**Calculated distance to the site's neighbours, maximum gap near the Fermi level and change in volume per atom for lead-doped crystals**

The distance to the site's neighbours, maximum gap near the Fermi level and change in volume per atom of 11 lead-doped crystals are given in the table. All of them were obtained from calculations with PBE in VASP 6.6.1.

```
crystal     crystal structure                      defect  mean distance to neighbours (Å)  max. gap near the Fermi level (eV)  change in volume (%)
Zr2Rh2BiSb                R3m  Pb-doped, cell of 24 atoms                             2.81                               0.996                   0.1
Ag2BrCl                  Imma  Pb-doped, cell of 32 atoms                             2.96                               0.864                   3.2
LiNbO3                    R3c  Pb-doped, cell of 40 atoms                             2.52                               2.064                   5.4
Ba3Zr2HfO9             P4/mmm  Pb-doped, cell of 30 atoms                             3.02                               3.351                  −0.2
GaP                  wurtzite  Pb-doped, cell of 36 atoms                             2.67                               0.484                   2.6
NaLuO2               I4_1/amd  Pb-doped, cell of 32 atoms                             2.44                               2.178                   4.5
Al2Ga2GeO8               C2/m  Pb-doped, cell of 26 atoms                             2.29                               1.325                   6.8
MnO2                   P4_2nm  Pb-doped, cell of 36 atoms                             2.11                               0.402                   4.4
Zr2Co2BiSb                R3m  Pb-doped, cell of 24 atoms                             2.71                               0.876                   0.1
Sc2InN3                 P-3m1  Pb-doped, cell of 36 atoms                             2.42                               0.259                   1.4
Ga2O3                    R-3c  Pb-doped, cell of 40 atoms                             2.29                               1.386                   3.7
```

Pb-doped Al2Ga2GeO8 has the largest change in volume per atom in the table, at 6.8 %. The smallest change in volume per atom belongs to Pb-doped Ba3Zr2HfO9, at −0.2 %. There is a tendency for a larger change in volume per atom to go with a smaller distance to the site's neighbours. It is a tendency, not a strict rule. Compare Pb-doped LiNbO3 with Pb-doped Ga2O3: the change in volume per atom is 5.4 % for Pb-doped LiNbO3 and 3.7 % for Pb-doped Ga2O3, so Pb-doped LiNbO3 has the larger change in volume per atom. Even so, its distance to the site's neighbours of 2.52 Å is larger than the 2.29 Å of Pb-doped Ga2O3.